### Calculated formation energy, effective electron mass, effective hole mass and density of crystals that contain arsenic

In what follows, 7 crystals that contain arsenic are compared by their formation energy, effective electron mass, effective hole mass and density, all calculated with AM05 in VASP 6.6.1.

```
crystal,formation energy (eV/atom),electron mass (mₑ),hole mass (mₑ),density (g/cm³)
Al2GaSb2As (P3m1),-0.16,0.10,0.13,4.522
AlGaInAs3 (C222_1),-0.30,0.04,0.10,4.906
GaAlAs2 (P-4m2),-0.36,0.07,0.16,4.469
Al4CdAs4S (R3m),-0.45,0.13,0.28,3.933
CaSiAs2 (I-42d),-0.55,0.46,0.26,3.838
Li6SbAs (Amm2),-0.63,0.28,0.44,2.780
Li18SbAs5 (P-62m),-0.65,0.28,0.46,2.593
```

- Between Li18SbAs5 and AlGaInAs3 lies the full spread in density, from 2.593 g/cm³ to 4.906 g/cm³.
- A higher formation energy is, for the most part, accompanied by a higher density.
- An exception appears with Al2GaSb2As and AlGaInAs3. Although Al2GaSb2As has the higher formation energy (−0.16 eV/atom against −0.30 eV/atom), its density of 4.522 g/cm³ is lower than the 4.906 g/cm³ of AlGaInAs3.
- The 4 crystals that contain aluminium have a mean density of 4.457 g/cm³, the others one of 3.070 g/cm³.

It should be kept in mind that calculations like these say nothing about whether each crystal can be made, and some are known only on paper.